# The calculated density of states near the Fermi level and defect formation energy of a set of point defects in crystals that contain barium

Using PBE in VASP, we calculated the density of states near the Fermi level and defect formation energy of 11 point defects in crystals that contain barium, and the results are collected in the table below.

| crystal | crystal structure | defect | DOS within 0.4 eV of the Fermi level (states/eV per atom) | defect formation energy (eV) |
|---|---|---|---|---|
| BaAg2As2 | I4/mmm | Ba vacancy, cell of 24 atoms | 0.284 | 3.0 |
| BaRu2As2 | I4/mmm | Ba vacancy, cell of 24 atoms | 0.472 | 2.9 |
| Ba2Hg3Pd7O14 | C2/m | Hg interstitial, cell of 27 atoms | 0.306 | 2.3 |
| BaCd2Sb2 | P-3m1 | Ba vacancy, cell of 29 atoms | 0.282 | 3.7 |
| BaSrPd4As4 | C2/m | As vacancy (site 2 of 2), cell of 29 atoms | 0.473 | 1.5 |
| Ba3Sr3GaBiO2 | P-4m2 | Sr vacancy (12-fold site), cell of 29 atoms | 0.363 | 0.3 |
| BaCaAl4 | Pmmm | Al-on-Ca antisite, cell of 24 atoms | 0.503 | 1.8 |
| BaSrNb2O6 | P4/mmm | O vacancy (site 2 of 3), cell of 29 atoms | 0.294 | 6.0 |
| BaPd2BiSb | Pmm2 | Bi interstitial, cell of 31 atoms | 0.441 | 2.1 |
| BaCaGa4P4 | P-3m1 | F interstitial, cell of 31 atoms | 0.108 | −3.2 |
| Ba3Ti2TaO9 | P4/mmm | Ta-on-Ti antisite, cell of 30 atoms | 0.225 | 1.1 |

The density of states near the Fermi level and the defect formation energy show no clear relation to each other here. These energies are for neutral defects, with atoms exchanged against the pure elements.